Elastic constant C11 and density for a set of crystals that contain arsenic

Here are 9 crystals that contain arsenic with their elastic constant C11 and density. None of these numbers were measured. They come from PBE calculations run in the unnamed code.

<table>
<tr><th>crystal</th><th>C11 (GPa)</th><th>density (g/cm³)</th></tr>
<tr><td>NbAs (WC type)</td><td>224.3</td><td>7.865</td></tr>
<tr><td>Ga2AsP (R3m)</td><td>136.4</td><td>4.567</td></tr>
<tr><td>La2AsClF2 (P4mm)</td><td>116.2</td><td>5.693</td></tr>
<tr><td>Al2SbAs (R3m)</td><td>104.8</td><td>3.890</td></tr>
<tr><td>Li6BiAs (P4/mmm)</td><td>83.9</td><td>4.054</td></tr>
<tr><td>Ge3Sn3As8 (R3)</td><td>59.5</td><td>5.332</td></tr>
<tr><td>Sn3As4 (P6_3/m)</td><td>40.6</td><td>4.621</td></tr>
<tr><td>RbCa2AsSe (I-4m2)</td><td>24.9</td><td>2.579</td></tr>
<tr><td>K4ZnBiAs (R3m)</td><td>23.0</td><td>2.869</td></tr>
</table>

The density and the elastic constant C11 tend to rise together. Where the density is higher, the elastic constant C11 is usually higher too. Not every crystal fits. Sn3As4 has a higher density than Al2SbAs, 4.621 g/cm³ against 3.890 g/cm³. Yet its elastic constant C11 is lower, 40.6 GPa against 104.8 GPa.